In this exercise we look at 9 sulfur vacancies. Their outward shift of the neighbours, defect formation energy and maximum shift of a host atom were calculated with r2SCAN, using VASP, and are listed in the table.

```
crystal     crystal structure                                               defect  mean outward shift of neighbours (Å)  defect formation energy (eV)  max. shift of a host atom (Å)
BaHfS3                 I4/mcm            S vacancy (6-fold site), cell of 29 atoms                                  0.25                           3.9                            0.3
ZrSnSe2S2                  Cc            S vacancy (3-fold site), cell of 23 atoms                                  0.16                           1.5                            0.5
Rb2Li2SeS              P2_1/m                          S vacancy, cell of 23 atoms                                  0.09                           5.1                            0.1
Nb2PdS6                     –     S vacancy (site 2 of 3), sheet, cell of 26 atoms                                  0.03                           2.1                            0.3
TiS                   WC type                          S vacancy, cell of 35 atoms                                  0.01                           1.4                            0.1
Zn6TeSe3S2                 Pm            S vacancy (site 2 of 2), cell of 23 atoms                                 −0.05                           4.0                            0.7
Zn2CdS3                  P3m1  S vacancy (next to 3 Cd and 1 Zn), cell of 23 atoms                                 −0.26                           2.4                            0.5
K2Sb4S7                  C2/c            S vacancy (site 1 of 4), cell of 25 atoms                                 −0.29                           1.6                            0.6
SiS2                    I-42d                          S vacancy, cell of 23 atoms                                 −0.34                           2.5                            0.5
```

Sorting by defect formation energy does not bring the outward shift of the neighbours into any recognisable order for this set. The defect formation energy ranges from 1.4 eV for the S vacancy in TiS to 5.1 eV for the S vacancy in Rb2Li2SeS. All defects here are neutral. Their energies refer to atoms exchanged with the pure elements.